Here we turn to 19 nitrogen vacancies. Their outward shift of the neighbours, density of states near the Fermi level and maximum shift of a host atom, as calculated with PBE in VASP, are listed in the table that follows.

```
crystal,crystal structure,defect,mean outward shift of neighbours (Å),DOS within 0.4 eV of the Fermi level (states/eV per atom),max. shift of a host atom (Å)
AlGaAsN,P3m1,"N vacancy (next to 1 Al), cell of 35 atoms",-0.651,0.2,0.651
Ga4P3N,P-43m,"N vacancy, cell of 31 atoms",0.224,0.1,0.224
WN,wurtzite,"N vacancy, cell of 35 atoms",-0.107,0.7,0.173
W5MoN6,Pmm2,"N vacancy (site 3 of 4), cell of 23 atoms",-0.051,0.5,0.134
Zr3Ti2N5,R-3m,"N vacancy (site 1 of 3), cell of 39 atoms",0.069,0.4,0.103
MoN,P6_3mc,"N vacancy (site 2 of 2), cell of 31 atoms",0.026,0.4,0.094
ZrN,I4/mmm,"N vacancy, +3% biaxial strain in the (001) plane, cell of 31 atoms",0.065,0.4,0.087
CrWMo2N4,P-3m1,"N vacancy (next to 3 Cr and 3 Mo), cell of 31 atoms",0.033,0.5,0.073
Ti4Al2CN,P-3m1,"N vacancy, cell of 31 atoms",0.059,0.5,0.061
Zr2AlN,P6_3/mmc,"N vacancy, cell of 31 atoms",0.059,0.5,0.060
ZrHf5N6,P-6m2,"N vacancy (site 2 of 3), cell of 47 atoms",0.029,0.3,0.059
ZrHfTiN3,I4mm,"N vacancy (next to 4 Hf, 1 Ti and 1 Zr), cell of 29 atoms",0.045,0.4,0.055
ZrHf4N5,R-3m,"N vacancy (site 3 of 3), cell of 29 atoms",0.047,0.3,0.054
HfTiN,Cmmm,"N vacancy (next to 4 Hf and 2 Ti), cell of 23 atoms",0.025,0.6,0.053
Zr2HfN3,P-3m1,"N vacancy (next to 6 Zr), cell of 23 atoms",0.044,0.4,0.044
ZrHf3CN3,R3m,"N vacancy (site 1 of 3), cell of 31 atoms",0.040,0.3,0.041
Hf4CS2N,P-3m1,"N vacancy, cell of 31 atoms",0.012,0.3,0.032
TaNbN2,P-6m2,"N vacancy (next to 6 Ta), cell of 31 atoms",0.010,0.2,0.019
Ta2NbN3,P-6m2,"N vacancy (next to 3 Nb and 3 Ta), cell of 23 atoms",0.011,0.3,0.014
```

Within this set of crystals, the maximum shift of a host atom and the density of states near the Fermi level vary without any clear connection between them. Compare the N vacancy in ZrHf4N5 with the N vacancy in HfTiN: their maximum shift of a host atom is almost the same, 0.054 Å against 0.053 Å, while their density of states near the Fermi level stands well apart, 0.3 states/eV per atom against 0.6 states/eV per atom. Splitting the table into the 3 crystals that contain aluminium and those that do not, we find mean values of the maximum shift of a host atom of 0.257 Å and 0.079 Å respectively.